For 11 crystals that contain cadmium I calculated the density and volume per atom with PET-MAD-S 1.6, using UPET, and collected the results below. The mean atomic mass column isn't a calculated result. It follows directly from the formula.

| crystal | structure | mean atomic mass (u) | density (g/cm³) | volume per atom (Å³) |
|---|---|---|---|---|
| CdAg2 | P6_3/mmc | 109 | 9.377 | 19.371 |
| ZnCd | Fd-3m | 89 | 8.121 | 18.176 |
| MgCd2O3 | P-3m1 | 50 | 6.976 | 11.789 |
| CdPbAs2 | I-42d | 117 | 6.522 | 29.883 |
| LiCd2Ge | F-43m | 76 | 6.481 | 19.499 |
| CdSe | P6_3/mmc | 96 | 5.793 | 27.427 |
| ZnCd2Te3 | Cc | 112 | 5.681 | 32.788 |
| Cd4Te2SeS | Pm | 102 | 5.460 | 31.017 |
| Sr3CdSiGe4 | Cm | 77 | 5.122 | 24.996 |
| Mg5Cd2O7 | I4/mmm | 33 | 5.104 | 10.652 |
| Cd2IBr3 | P-6m2 | 99 | 4.508 | 36.310 |

- On the whole, mean atomic mass goes up with volume per atom: where the volume per atom is larger, the mean atomic mass tends to be higher too.
- Compare CdSe and CdAg2: CdSe has a volume per atom of 27.427 Å³ and CdAg2 one of 19.371 Å³, so CdSe has the larger volume per atom. Its mean atomic mass is lower, though: 96 u for CdSe, 109 u for CdAg2.
- Cd2IBr3 and CdPbAs2 are another exception: Cd2IBr3 has the larger volume per atom (36.310 Å³ against 29.883 Å³), yet its mean atomic mass is lower (99 u against 117 u).
- Cd2IBr3 has the largest volume per atom in the table at 36.310 Å³, and Mg5Cd2O7 the smallest at 10.652 Å³.